For 10 crystals of three elements, the formation energy, band gap and mean nearest-neighbour distance were calculated with r2SCAN, using VASP, and the results are collected in the following table.

```
crystal   structure  formation energy (eV/atom)  band gap (eV)  mean nearest-neighbour distance (Å)
SnSiO4           Cc                       -2.23           3.68                                 1.67
NaReO4       I4_1/a                       -1.92           3.85                                 1.87
NbVO4       P-42_1m                       -2.87           0.24                                 1.96
Sc4InN5      I4/mmm                       -1.74           0.60                                 2.24
Sc3C2Cl       P-3m1                       -1.24           0.81                                 2.35
Pt2SeO       P4/mmm                        0.34           0.00                                 2.44
Al5Cu4Au         Cm                       -0.25           0.00                                 2.46
Ru2SiGe        P3m1                       -0.41           0.00                                 2.54
NaBiSe2        P3m1                       -0.70           1.51                                 2.75
AgBiI4         Imma                       -0.59           1.28                                 3.06
```

Of the crystals listed, Pt2SeO has the highest formation energy (0.34 eV/atom), while NbVO4 has the lowest formation energy (-2.87 eV/atom). Crystals with a higher formation energy are generally found to have a larger mean nearest-neighbour distance as well, although the trend is not followed in every case. The trend does not hold for Pt2SeO and NaBiSe2: although Pt2SeO has the higher formation energy of the two (0.34 eV/atom against -0.70 eV/atom), its mean nearest-neighbour distance of 2.44 Å is smaller than the 2.75 Å of NaBiSe2. A second departure from the trend is seen for Al5Cu4Au and AgBiI4. Here the higher formation energy is held by Al5Cu4Au, at -0.25 eV/atom as opposed to -0.59 eV/atom, whereas its mean nearest-neighbour distance of 2.46 Å is smaller than the value of 3.06 Å calculated for AgBiI4.